# Crystals of space group Amm2: density and mean nearest-neighbour distance

For 15 crystals of space group Amm2, I calculated the density and mean nearest-neighbour distance with PBEsol, using VASP 6.6.1. The values are collected below. The mean atomic mass follows from the formula alone and was not calculated.

```
crystal       density (g/cm³)  mean atomic mass (u)  mean nearest-neighbour distance (Å)
CsSnIBr2                 4.40                   108                               3.1521
La2AuPt                 10.95                   167                               3.0450
ZrTiCu2                  7.10                    67                               2.5674
TaCo3Ir3Mo              16.34                   129                               2.5587
Ta6ZnBeGa2              13.86                   130                               2.4836
NbAl2CoNi2               7.15                    54                               2.4787
MnFeNi9Pt               10.44                    70                               2.4562
NiPtIr2Si4              11.86                    94                               2.3920
Ta4NbN5                 13.82                    89                               2.2133
TaVWN3                  12.99                    76                               2.1385
YScAlN3                  4.76                    34                               2.1284
ScNbPb2O6                7.85                    65                               2.0309
HfTiAl4O10               4.84                    31                               1.8676
RbK2Ta3B2O12             5.78                    46                               1.8463
ScGaB2N4                 4.46                    24                               1.7161
```

On the whole, the density follows the mean atomic mass: where the mean atomic mass is higher, the density is usually higher too. One departure from the trend: CsSnIBr2 has a higher mean atomic mass than NbAl2CoNi2 (108 u versus 54 u), while its density is lower (4.40 g/cm³ versus 7.15 g/cm³). Since density is the mean atomic mass divided by the volume per atom, CsSnIBr2 can be less dense than NbAl2CoNi2 while having heavier atoms. This is the case here because each atom of CsSnIBr2 occupies more volume, 40.67 Å³ compared with 12.51 Å³.